# Crystals of three elements and their mean nearest-neighbour distance, maximum zone-centre phonon frequency without LO shift, refractive index and birefringence

For 10 crystals of three elements, we calculated the mean nearest-neighbour distance, maximum zone-centre phonon frequency without LO shift, refractive index and birefringence with PBEsol, running VASP 6.6.1. Here is what came out.

| crystal | structure | mean nearest-neighbour distance (Å) | max. phonon at Γ, no LO shift (cm⁻¹) | long-wavelength refractive index | birefringence, extraordinary less ordinary index |
|---|---|---|---|---|---|
| LiInSe2 | I-42d | 2.545 | 348.5 | 2.46 | 0.08 |
| GaPO4 | P3_121 | 1.588 | 1152.4 | 1.65 | 0.02 |
| TiSiO4 | I-4 | 1.655 | 1070.9 | 1.61 | 0.00 |
| Al5As3P2 | R3m | 2.408 | 448.2 | 3.00 | 0.00 |
| SrNb2O6 | P4/mmm | 2.043 | 854.4 | 2.47 | −0.03 |
| Mg3H2Cl4 | I4/mmm | 2.132 | 1672.7 | 1.67 | −0.06 |
| LiAlO2 | P6_3/mmc | 1.799 | 959.4 | 1.75 | −0.08 |
| SnPbO3 | P4mm | 2.137 | 645.4 | 2.43 | −0.08 |
| Nb2PbO6 | P-31m | 2.047 | 725.4 | 2.40 | −0.21 |
| LuNbO4 | P-4m2 | 2.065 | 655.5 | 2.57 | −0.40 |

Where the refractive index is higher, the maximum zone-centre phonon frequency without LO shift is usually lower. A case that breaks the pattern is SrNb2O6 next to SnPbO3. Its refractive index is higher, 2.47 compared with 2.43, and still its maximum zone-centre phonon frequency without LO shift is higher, 854.4 cm⁻¹ compared with 645.4 cm⁻¹.